The Poisson's ratio, elastic constant C11 and longitudinal speed of sound shown for the following 11 crystals that contain indium were obtained by calculation, with PET-MAD-S 1.6 as the method and UPET as the code.

| crystal | Poisson's ratio | C11 (GPa) | longitudinal speed of sound (km/s) |
|---|---|---|---|
| Sc3InN4 (Pm-3m) | 0.206 | 367.3 | 8.45 |
| In2CS (R-3m) | 0.267 | 195.6 | 5.18 |
| InP (rock salt) | 0.238 | 158.2 | 4.97 |
| In2AsN (P-4m2) | 0.327 | 147.0 | 4.61 |
| GaInP2 (P-4m2) | 0.267 | 131.3 | 5.27 |
| La3InC (Pm-3m) | 0.271 | 126.3 | 4.34 |
| In4Se3S3 (R32) | 0.364 | 112.6 | 4.29 |
| InS (rock salt) | 0.301 | 97.3 | 3.98 |
| Ga3InSb4 (P-4m2) | 0.263 | 85.4 | 3.82 |
| GaIn2Sb3 (P3m1) | 0.277 | 78.7 | 3.67 |
| In2TeS2 (I4_1md) | 0.236 | 39.0 | 2.83 |

Across these entries, the longitudinal speed of sound and the Poisson's ratio vary without an evident pattern between them.